Calculated mean nearest-neighbour distance, density of states near the Fermi level and Fermi velocity for crystals that contain copper

The following data cover 14 crystals that contain copper. For each, the table gives the mean nearest-neighbour distance, density of states near the Fermi level and Fermi velocity, calculated with PBEsol in VASP.

| crystal | structure | mean nearest-neighbour distance (Å) | DOS within 0.2 eV of the Fermi level (states/eV per atom) | mean Fermi velocity (×10⁵ m/s) |
|---|---|---|---|---|
| FeCuBC | Amm2 | 1.84 | 0.6 | 2.523 |
| CuAuO2 | R-3m | 1.89 | 0.5 | 3.415 |
| CuIr2 | fluorite | 2.43 | 1.5 | 3.569 |
| Al2NiCu | P4mm | 2.45 | 0.3 | 6.639 |
| Li2CuP | Heusler | 2.49 | 0.3 | 5.258 |
| Cu3Si | I4/mmm | 2.53 | 0.2 | 8.928 |
| AlCu2Pt | R-3m | 2.57 | 0.4 | 6.347 |
| CoCuAgMo | F-43m | 2.58 | 1.1 | 1.891 |
| AlCu2Ag | F-43m | 2.60 | 0.3 | 12.503 |
| CuAu | Amm2 | 2.60 | 0.3 | 11.642 |
| AlNiCuMo | Pmmm | 2.60 | 1.0 | 2.563 |
| TiCu2Au | F-43m | 2.63 | 0.8 | 3.270 |
| NbCu | R-3m | 2.72 | 0.9 | 5.354 |
| LaInCu2 | Heusler | 2.93 | 0.4 | 5.409 |

- Among these crystals the Fermi velocity is highest for AlCu2Ag and lowest for CoCuAgMo, with values of 12.503 ×10⁵ m/s and 1.891 ×10⁵ m/s.
- Broadly, the Fermi velocity moves against the density of states near the Fermi level: a higher density of states near the Fermi level mostly goes with a lower Fermi velocity.
- Compare CuIr2 with FeCuBC: the density of states near the Fermi level of CuIr2 is higher (1.5 states/eV per atom against 0.6 states/eV per atom), while its Fermi velocity is higher (3.569 ×10⁵ m/s against 2.523 ×10⁵ m/s). This runs against the tendency.